## Table of crystals with the Heusler structure with density of states near the Fermi level, Fermi velocity and bulk modulus

I computed density of states near the Fermi level, Fermi velocity and bulk modulus for 6 crystals with the Heusler structure with PBEsol, using Quantum ESPRESSO 7.5. The results are in the table.

| crystal | DOS within 0.2 eV of the Fermi level (states/eV per atom) | mean Fermi velocity (×10⁵ m/s) | bulk modulus (GPa) |
|---|---|---|---|
| LiAlAg2 | 0.268 | 12.23 | 87.03 |
| LiIn2Ir | 0.360 | 9.05 | 118.61 |
| LiGa2Ir | 0.384 | 8.20 | 140.42 |
| LiAl2Ir | 0.383 | 7.72 | 145.11 |
| TiTaNb2 | 1.792 | 4.18 | 169.31 |
| AlFe2Si | 0.763 | 3.26 | 229.58 |

The bulk modulus is highest for AlFe2Si, with 229.58 GPa, and lowest for LiAlAg2, with 87.03 GPa. The order by Fermi velocity is the order by bulk modulus turned around, without exception.